Maximum zone-centre phonon frequency without LO shift and elastic constant C11 of crystals of two elements

The table below lists the maximum zone-centre phonon frequency without LO shift and elastic constant C11 of 8 crystals of two elements, calculated with PBEsol in VASP 6.6.1.

```
crystal              max. phonon at Γ, no LO shift (cm⁻¹)  C11 (GPa)
GdCd (CsCl type)                                   112.28       69.6
Na3Bi (Fm-3m)                                      151.03       23.7
MgZn (P4/mmm)                                      222.31       65.4
CaNi2 (cubic Laves)                                246.95      155.1
CoAs (NiAs type)                                   331.63      268.6
NiS (P4_2/mmc)                                     421.62      187.0
Au3N (ReO3 type)                                   455.30      209.0
CrSi2 (P6_222)                                     483.35      434.5
```

There is a clear tendency in the table. Crystals whose maximum zone-centre phonon frequency without LO shift is higher usually have an elastic constant C11 that is higher. Not every pair follows this. For Na3Bi and GdCd the maximum zone-centre phonon frequency without LO shift is 151.03 cm⁻¹ and 112.28 cm⁻¹, and the elastic constant C11 is 23.7 GPa and 69.6 GPa, so Na3Bi has the higher maximum zone-centre phonon frequency without LO shift but the lower elastic constant C11. Among these crystals, GdCd has the lowest maximum zone-centre phonon frequency without LO shift (112.28 cm⁻¹) and CrSi2 the highest (483.35 cm⁻¹).